### Screening results: volume per atom and minimum optical phonon frequency for crystals of two elements

For this screening we calculated the volume per atom and minimum optical phonon frequency of 8 crystals of two elements using PBE as implemented in CP2K, and the results are collected in the table. One column, the mean atomic mass, is simply worked out from the formula rather than calculated.

```
crystal,volume per atom (Å³),min. optical phonon at Γ (cm⁻¹),mean atomic mass (u)
NbW (Cmmm),16.991,162.6,138.4
FePd (NiAs type),14.062,60.7,81.1
Ge7Sn (P-43m),25.592,62.3,78.4
TiGa (P4/mmm),15.831,182.9,58.8
WO3 (P-42_1m),14.109,36.3,58.0
Ni2Si (I4/mmm),12.531,213.7,48.5
RuB2 (Pmmn),9.069,132.1,40.9
GeO2 (C222_1),16.967,-79.0,34.9
```

Across this set, knowing the mean atomic mass of a crystal says little about its minimum optical phonon frequency. The table lists the phonon frequencies, with imaginary frequencies written as negative numbers. An imaginary frequency means the structure would not stay in this form.